We calculated electron affinity, ionisation energy, surface energy and mean nearest-neighbour distance for 7 films with (111) faces. The runs used LDA in GPAW. Results are in the table.

| crystal | crystal structure | film | electron affinity (eV) | ionisation energy (eV) | surface energy (J/m²) | mean nearest-neighbour distance (Å) |
|---|---|---|---|---|---|---|
| Cs2GeCl6(111) | Fm-3m | 22.8 Å | 4.737 | 6.67 | 0.13 | 2.56 |
| Cs2SnCl6(111) | Fm-3m | 17.3 Å | 4.452 | 6.94 | 0.12 | 2.67 |
| Li3Sb(111) | Cu3Au type | 4.7 Å | 4.302 | 4.35 | 0.44 | 2.78 |
| Cs2TeCl6(111) | Fm-3m | 11.6 Å | 3.687 | 6.11 | 0.12 | 2.74 |
| SnF2(111) | fluorite | 16.7 Å | 2.600 | 5.61 | 0.15 | 2.32 |
| K2Se(111) | antifluorite | 4.3 Å | 1.582 | 3.53 | 0.22 | 3.22 |
| K2S(111) | antifluorite | 4.2 Å | 1.435 | 3.44 | 0.24 | 3.11 |

Cs2GeCl6(111) has the largest electron affinity in the table, at 4.737 eV. K2S(111) has the smallest, at 1.435 eV. Crystals with a higher ionisation energy mostly have a larger electron affinity as well. An exception: Cs2SnCl6(111) has a higher ionisation energy than Cs2GeCl6(111) (6.94 eV, 6.67 eV), but a smaller electron affinity (4.452 eV, 4.737 eV). For crystals that contain chlorine (3 of them), the average electron affinity is 4.292 eV. For the others it is 2.480 eV.